# Crystals that contain oxygen and their calculated band gaps

Listed below are the band gaps of 11 crystals that contain oxygen. The numbers come from calculations with vdW-DF-cx as the method and Quantum ESPRESSO 7.5 as the code. The geometries come from a prior relaxation with r2SCAN, a method other than the one used for the properties. Unlike the other columns, the mean atomic mass needs no calculation. It is fixed by the chemical formula.

<table>
<tr><th>crystal</th><th>mean atomic mass (u)</th><th>band gap (eV)</th></tr>
<tr><td>AgBiO2 (R-3m)</td><td>87</td><td>0.9</td></tr>
<tr><td>LaTaO4 (P2/c)</td><td>64</td><td>4.0</td></tr>
<tr><td>LaClO (P4/nmm)</td><td>63</td><td>4.0</td></tr>
<tr><td>WO3 (P6/mmm)</td><td>58</td><td>0.6</td></tr>
<tr><td>VAg3O4 (C2/c)</td><td>55</td><td>0.9</td></tr>
<tr><td>GaAgO2 (R-3m)</td><td>52</td><td>0.7</td></tr>
<tr><td>YNbO4 (P2_1)</td><td>41</td><td>2.7</td></tr>
<tr><td>LaScAl2O6 (Imm2)</td><td>33</td><td>3.7</td></tr>
<tr><td>CO2 (rutile)</td><td>15</td><td>0.6</td></tr>
<tr><td>CO2 (P3_121)</td><td>15</td><td>6.2</td></tr>
<tr><td>CO2 (P6_222)</td><td>15</td><td>6.4</td></tr>
</table>

For this set of crystals, knowing the band gap says little about the mean atomic mass. The 3 crystals that contain silver have a mean band gap of 0.8 eV, the others one of 3.5 eV.